Poisson's ratio, Young's modulus, bulk modulus and density for a set of crystals that contain barium

Using PET-OMAD-S in UPET, we obtain the Poisson's ratio, Young's modulus, bulk modulus and density of 9 crystals that contain barium. The table below lists the results.

```
crystal             Poisson's ratio  Young's modulus (GPa)  bulk modulus (GPa)  density (g/cm³)
Ba2ZrTiO6 (Fm-3m)              0.24                    246                 160             6.26
Ba2ZnTeO6 (Fm-3m)              0.29                    162                 126             6.84
BaSrFe4P4 (Cmmm)               0.24                    143                  91             5.73
BaSrO2 (P-3m1)                 0.31                     90                  78             5.82
Ba3Al3SiGe2H3 (R3)             0.20                     86                  48             4.49
BaAgAs (P-6m2)                 0.27                     68                  49             6.54
BaSrCu4O4 (I-4m2)              0.35                     66                  75             5.91
BaLiBi (P6_3/mmc)              0.20                     49                  27             6.06
Ba4TeSe3 (Pm-3m)               0.27                     49                  36             5.11
```

For the crystals that contain oxygen, 4 in number, the mean Young's modulus is 141 GPa, while the remaining crystals average 79 GPa. On the whole, the bulk modulus rises with the Young's modulus, with some exceptions. The tendency does not hold for Ba3Al3SiGe2H3 and BaSrCu4O4. With 86 GPa against 66 GPa, Ba3Al3SiGe2H3 has the higher Young's modulus, yet its bulk modulus is lower: 48 GPa against 75 GPa.